Table of density and mean nearest-neighbour distance for crystals that contain nickel

The table lists the density and mean nearest-neighbour distance of 8 crystals that contain nickel, calculated with rev-vdW-DF2 in VASP 6.6.1.

\begin{tabular}{lrrr}
\hline
crystal & structure & density (g/cm³) & mean nearest-neighbour distance (Å) \\
\hline
MnNiTe2 & R3m & 6.625 & 2.559 \\
NiO2 & P-3m1 & 5.101 & 1.877 \\
CdNiO4 & Amm2 & 6.069 & 1.960 \\
InNiSi & I4mm & 6.866 & 2.552 \\
NiPb3Te4 & R3m & 7.947 & 2.906 \\
NiPTe3 & R-3 & 6.557 & 2.520 \\
CdNiGe2O4 & Cm & 6.383 & 1.950 \\
CrNi2Se4 & P-42m & 5.446 & 2.282 \\
\hline
\end{tabular}

The highest density in the table belongs to NiPb3Te4 (7.947 g/cm³), the lowest to NiO2 (5.101 g/cm³). Crystals with a larger mean nearest-neighbour distance tend to have a higher density as well. CrNi2Se4 and CdNiGe2O4 depart from this. CrNi2Se4 has the larger mean nearest-neighbour distance (2.282 Å against 1.950 Å), yet its density is lower (5.446 g/cm³ against 6.383 g/cm³). The 3 crystals that contain tellurium have a mean density of 7.043 g/cm³, against 5.973 g/cm³ for the others.